**Densities of states near the Fermi level of crystals of three elements**

For 15 crystals of three elements, the densities of states near the Fermi level below were calculated with r2SCAN+SOC in the unnamed plane-wave code. All calculations use structures relaxed earlier with r2SCAN. Unlike the other columns, the mean atomic mass follows directly from the formula.

| crystal | structure | DOS within 0.2 eV of the Fermi level (states/eV per atom) | mean atomic mass (u) |
|---|---|---|---|
| Ta2SiC | Pmmn | 0.456 | 100 |
| Pt6SiGe2 | P-6 | 0.202 | 149 |
| TaWAs2 | Pmm2 | 0.398 | 129 |
| CoPtO2 | R-3m | 0.113 | 72 |
| Ti2SiGe | C2/m | 0.511 | 49 |
| Sr2ZnPt | R3m | 0.538 | 109 |
| Zr6ZnSb2 | P-62m | 0.543 | 95 |
| NbPtMo2 | P4_2/mmc | 1.148 | 120 |
| InAgSn | R3m | 0.428 | 114 |
| BaPt4Si4 | I4/m | 0.240 | 114 |
| ZrTi4N5 | R-3m | 0.406 | 35 |
| NbW2Mo3 | C2/m | 0.448 | 125 |
| TaPtMo2 | P4_2/mmc | 1.081 | 142 |
| Mo2P3F3 | Cmmm | 0.391 | 43 |
| In2AsN | R3m | 0.153 | 80 |

The density of states near the Fermi level is highest for NbPtMo2 (1.148 states/eV per atom) and lowest for CoPtO2 (0.113 states/eV per atom). No clear trend links mean atomic mass and density of states near the Fermi level across these crystals. The density of states near the Fermi level averages 0.767 states/eV per atom over the 4 crystals that contain molybdenum and 0.363 states/eV per atom over all others.